For 15 crystals of space group Pmm2 that contain oxygen, we calculated the minimum optical phonon frequency, transverse speed of sound and Young's modulus with MACE-MPA-0 in MACE 0.3.16, and the results are collected below.

| crystal | min. optical phonon at Γ (cm⁻¹) | transverse speed of sound (km/s) | Young's modulus (GPa) |
|---|---|---|---|
| BaHf2PbO6 | 29 | 2.97 | 202.38 |
| KLaZr2O6 | 49 | 3.47 | 160.50 |
| KLiTa2O6 | 72 | 3.48 | 197.04 |
| BaTi2SnO6 | 87 | 2.82 | 94.36 |
| LiNbSO | 152 | 2.63 | 71.91 |
| Ba2LaCu2BiO7 | 41 | 2.56 | 118.98 |
| ScCuSeO | 99 | 2.84 | 107.82 |
| SrZr2PbO6 | 50 | 2.83 | 134.39 |
| Ba2SrHf3O9 | 14 | 3.49 | 239.86 |
| KNb2BiO6 | 47 | 2.91 | 139.41 |
| Ca2ScTaO6 | 67 | 3.14 | 125.70 |
| NaLiTa2O6 | 66 | 3.33 | 181.52 |
| SrCaHf2O6 | 66 | 2.91 | 151.47 |
| SrCaZr2O6 | 81 | 3.16 | 120.38 |
| InCuSO | 42 | 1.86 | 50.24 |

The Young's modulus is highest for Ba2SrHf3O9 and lowest for InCuSO, at 239.86 GPa and 50.24 GPa respectively. A higher Young's modulus tends to go with a higher transverse speed of sound, although not in every case. One exception is SrCaHf2O6 against SrCaZr2O6: SrCaHf2O6 has the higher Young's modulus (151.47 GPa against 120.38 GPa), yet its transverse speed of sound is lower, at 2.91 km/s compared with 3.16 km/s.